The maximum zone-centre phonon frequency without LO shift and density of 9 crystals of four elements were computed with CHGNet 0.3.0+D3(BJ) in the chgnet package. The table collects the results. Some of these crystals exist only on paper. The calculations do not show whether all of them can be made.

```json
[
  {"crystal": "Ca2ScAsO6 (I4/m)", "max. phonon at Γ, no LO shift (cm⁻¹)": 827.5, "density (g/cm³)": 4.295},
  {"crystal": "Ca2ScPO6 (I4/m)", "max. phonon at Γ, no LO shift (cm⁻¹)": 810.1, "density (g/cm³)": 3.953},
  {"crystal": "Hf2TiVO8 (Cm)", "max. phonon at Γ, no LO shift (cm⁻¹)": 803.7, "density (g/cm³)": 6.124},
  {"crystal": "Ca2ScSbO6 (I4/m)", "max. phonon at Γ, no LO shift (cm⁻¹)": 793.6, "density (g/cm³)": 4.589},
  {"crystal": "Ca2NiPtO6 (P-3m1)", "max. phonon at Γ, no LO shift (cm⁻¹)": 708.9, "density (g/cm³)": 5.985},
  {"crystal": "Sr2NiPtO6 (P-3m1)", "max. phonon at Γ, no LO shift (cm⁻¹)": 666.3, "density (g/cm³)": 6.776},
  {"crystal": "ZrHfMo2O8 (P2/m)", "max. phonon at Γ, no LO shift (cm⁻¹)": 624.6, "density (g/cm³)": 7.609},
  {"crystal": "Al4SbAsP2 (Pmm2)", "max. phonon at Γ, no LO shift (cm⁻¹)": 378.5, "density (g/cm³)": 3.404},
  {"crystal": "Al2GaAsP2 (Imm2)", "max. phonon at Γ, no LO shift (cm⁻¹)": 363.9, "density (g/cm³)": 3.456}
]
```

We find no clear link between the maximum zone-centre phonon frequency without LO shift and the density here. The mean maximum zone-centre phonon frequency without LO shift is 517.5 cm⁻¹ over the 3 crystals that contain phosphorus and 737.4 cm⁻¹ over the remaining ones. Ca2ScPO6 and Hf2TiVO8 are close in maximum zone-centre phonon frequency without LO shift (810.1 cm⁻¹, 803.7 cm⁻¹) but not in density (3.953 g/cm³, 6.124 g/cm³). Going down the group, the maximum zone-centre phonon frequency without LO shift changes without a consistent direction: Ca2ScPO6 810.1 cm⁻¹, Ca2ScAsO6 827.5 cm⁻¹, Ca2ScSbO6 793.6 cm⁻¹.